Calculations with HSEsol, carried out in VASP, provided the ionisation energy and band gap of the 9 sheets that contain selenium given in the table. The geometries were not relaxed in these calculations but had been optimized earlier with PBEsol.

| crystal | ionisation energy (eV) | band gap (eV) |
|---|---|---|
| Hf2TeSeS2 | 5.952 | 1.081 |
| HfSn3Se8 | 6.605 | 0.913 |
| In2SbAsTe3Se3 | 5.833 | 0.875 |
| Sb2TeSe2 | 5.803 | 1.166 |
| Ge4SeS3 | 4.720 | 1.662 |
| As2Te2Se | 5.231 | 1.180 |
| ZrHfSe2S2 | 6.255 | 1.078 |
| Hf3TeSe2S3 | 6.070 | 1.163 |
| GeSn3TeSe4S3 | 6.336 | 0.920 |

Where the ionisation energy is higher, the band gap is mostly smaller. One deviation from the trend is found when ZrHfSe2S2 is compared with In2SbAsTe3Se3: with a higher ionisation energy (6.255 eV against 5.833 eV), ZrHfSe2S2 nevertheless has a band gap that is larger (1.078 eV against 0.875 eV). Of the crystals listed, Ge4SeS3 has the largest band gap (1.662 eV) and In2SbAsTe3Se3 the smallest band gap (0.875 eV).